**Table of band gap and volume per atom for crystals that contain arsenic**

The table lists the band gap and volume per atom of 11 crystals that contain arsenic, calculated with r2SCAN in GPAW 26.7.0.

```
crystal,structure,band gap (eV),volume per atom (Å³)
TiCoAs,half-Heusler,1.476,14.4
Al2Ga2SbAs3,Pmm2,0.809,24.4
AlIn7As8,Pmm2,0.350,27.6
In4As3P,P-43m,0.321,27.6
CoAs3,Im-3,0.179,17.3
TaMoAs4,Cm,0.000,17.6
BaNi2As2,I4/mmm,0.000,20.2
TiAlAs,Fdd2,0.000,15.7
Sr2Pd4SbAs2P,P4mm,0.000,20.3
GaInSbAs,Cm,0.000,28.6
Al3AsPN,P3m1,0.000,17.6
```

No evident pattern links the volume per atom to the band gap among these crystals.

Some of these crystals exist only on paper, and calculations of this kind cannot show whether all of them can be made.